Below are 10 films that contain cadmium. For each one the table gives the density of states near the Fermi level, work function and surface energy, as calculated with PBE in SIESTA 5.4.2.

```
crystal            crystal structure    film  DOS within 0.2 eV of the Fermi level (states/eV per atom)  work function (eV)  surface energy (J/m²)
CdTe(110)                  rock salt  12.9 Å                                                        0.3               4.829                  0.351
CdCu2(110)                    I4/mmm   8.7 Å                                                        0.3               4.258                  1.230
Li2CdSiGe2(11-20)                R3m   6.5 Å                                                        0.4               3.791                  0.492
Mg5Cd(010)                      C2/m   9.5 Å                                                        0.4               2.897                  0.845
SrAlCdSi2(11-20)                P3m1   8.6 Å                                                        0.7               3.743                  0.795
CdNiSe2(11-20)                   R3m   4.1 Å                                                        0.7               5.184                  0.327
Hf2Cd(001)                    I4/mmm  20.6 Å                                                        1.0               3.557                  2.710
TiCd(100)                     P4/nmm   8.6 Å                                                        1.1               3.361                  1.291
YCd2(11-20)                   P6/mmm   5.0 Å                                                        1.1               3.188                  1.003
La2CdCu2(100)                   Cmmm   4.3 Å                                                        1.3               2.313                  1.216
```

There is a general tendency for the density of states near the Fermi level to be lower in crystals whose work function is larger. Exceptions exist. Take Hf2Cd(001): its work function, 3.557 eV, is larger than that of Mg5Cd(010), 2.897 eV. Yet its density of states near the Fermi level, 1.0 states/eV per atom, is higher than that of Mg5Cd(010), 0.4 states/eV per atom. A further exception is CdNiSe2(11-20) compared with CdCu2(110). Its work function is larger, 5.184 eV against 4.258 eV, but its density of states near the Fermi level of 0.7 states/eV per atom is higher than the 0.3 states/eV per atom of CdCu2(110).